### Maximum gap near the Fermi level, maximum atomic spin moment and change in volume per atom calculated for point defects in crystals that contain hafnium

The table below gives the maximum gap near the Fermi level, maximum atomic spin moment and change in volume per atom of 9 point defects in crystals that contain hafnium. All values were obtained from PBE calculations carried out in VASP 6.6.1.

\begin{tabular}{lrrrrr}
\hline
crystal & crystal structure & defect & max. gap near the Fermi level (eV) & max. spin moment of an atom (μB) & change in volume (\%) \\
\hline
HfO2 & P2\_1/c & Cu-doped, cell of 24 atoms & 3.724 & 0.38 & -0.691 \\
ZrHfO4 & Pban & Bi-doped, cell of 24 atoms & 3.327 & 0.16 & 3.264 \\
Cs2HfCl6 & Fm-3m & Se-doped, cell of 36 atoms & 2.797 & 0.48 & 0.836 \\
Li2HfWO6 & R3 & V-doped, cell of 40 atoms & 2.251 & 0.85 & -1.366 \\
HfSnS4 & I-4 & Mo-doped, cell of 30 atoms & 1.300 & 1.34 & -0.884 \\
Hf3Si3N8 & R3 & 12.5\% C & 1.034 & 0.37 & 2.205 \\
HfSi2N4 & Cc & C-doped, cell of 28 atoms & 1.001 & 0.29 & 1.236 \\
HfSn3O8 & Pmmm & P-doped, cell of 24 atoms & 0.337 & 0.32 & 5.456 \\
Hf2SN2 & P6\_3/mmc & Si-doped, cell of 30 atoms & 0.205 & 0.15 & 4.469 \\
\hline
\end{tabular}

P-doped HfSn3O8 shows the largest change in volume per atom (5.456 %) and V-doped Li2HfWO6 the smallest (-1.366 %). Crystals with a larger change in volume per atom generally have a smaller maximum atomic spin moment. P-doped HfSn3O8 and Bi-doped ZrHfO4 depart from this pattern: with 5.456 % against 3.264 %, P-doped HfSn3O8 has the larger change in volume per atom, yet its maximum atomic spin moment of 0.32 μB is larger than the 0.16 μB found for Bi-doped ZrHfO4.